### Crystals that contain hafnium and their Debye temperature, mean nearest-neighbour distance and Poisson's ratio

For 12 crystals that contain hafnium, the Debye temperature, mean nearest-neighbour distance and Poisson's ratio were calculated with MACE-MPA-0 using MACE 0.3.16 and are given below.

| crystal | elastic Debye temperature (K) | mean nearest-neighbour distance (Å) | Poisson's ratio |
|---|---|---|---|
| Hf3Si2Ge2SnO16 (Pmm2) | 594.39 | 1.875 | 0.28 |
| Hf2NbSiC4 (P3m1) | 311.61 | 2.052 | 0.37 |
| BaCaHf2O6 (Pmm2) | 430.61 | 2.169 | 0.28 |
| HfVCN (P4/mmm) | 606.33 | 2.177 | 0.23 |
| ZrHfTiN3 (Imm2) | 566.62 | 2.206 | 0.29 |
| LaHf2AgO6 (P4/mmm) | 417.28 | 2.212 | 0.32 |
| HfSnPb2O6 (P4/mmm) | 397.10 | 2.231 | 0.29 |
| ZrHf5C6 (C2/m) | 589.05 | 2.323 | 0.21 |
| Hf3Al2MoN2 (P3m1) | 380.79 | 2.361 | 0.28 |
| Hf4Ru2BN (P-3m1) | 276.80 | 2.404 | 0.33 |
| ZrHfNi8As4 (Cmmm) | 359.82 | 2.427 | 0.34 |
| ZrHfV2S8 (P1) | 323.44 | 2.442 | 0.34 |

Crystals with a higher Debye temperature tend to have a lower Poisson's ratio. An exception is formed by ZrHfTiN3 and Hf3Al2MoN2: ZrHfTiN3 has the higher Debye temperature (566.62 K against 380.79 K), yet its Poisson's ratio is higher (0.29 against 0.28). Hf3Si2Ge2SnO16 and ZrHf5C6 are nearly alike in Debye temperature (594.39 K and 589.05 K) yet differ clearly in Poisson's ratio (0.28 and 0.21).